The table below lists the Fermi velocity, lattice parameter a and density of states near the Fermi level of 9 crystals of space group P4/mmm that contain carbon, all calculated with revPBE in SIESTA 5.4.2.

| crystal | mean Fermi velocity (×10⁵ m/s) | a (Å) | DOS within 0.2 eV of the Fermi level (states/eV per atom) |
|---|---|---|---|
| TaWC2 | 8.1 | 3.14 | 0.4 |
| TaCrC2 | 3.8 | 3.10 | 0.4 |
| TiWC2 | 6.9 | 3.09 | 0.4 |
| TaNbC2 | 8.5 | 3.18 | 0.3 |
| TiNbC2 | 6.1 | 3.14 | 0.3 |
| TiTaC2 | 6.9 | 3.14 | 0.3 |
| ZrTaC2 | 7.4 | 3.26 | 0.3 |
| HfTaC2 | 8.0 | 3.24 | 0.3 |
| ZrTiC2 | 4.9 | 3.23 | 0.2 |

Crystals with a larger lattice parameter a mostly have a lower density of states near the Fermi level, though not in every case. A case that breaks the pattern is ZrTaC2. Its lattice parameter a is larger than that of ZrTiC2 (3.26 Å vs. 3.23 Å), and still its density of states near the Fermi level is higher, 0.3 states/eV per atom against 0.2 states/eV per atom for ZrTiC2.

For TiTaC2 3.14 Å, ZrTaC2 3.26 Å, HfTaC2 3.24 Å, where only one element is replaced by the next one down its group, the lattice parameter a changes direction along the way. The lattice parameter a ranges from 3.09 Å for TiWC2 up to 3.26 Å for ZrTaC2.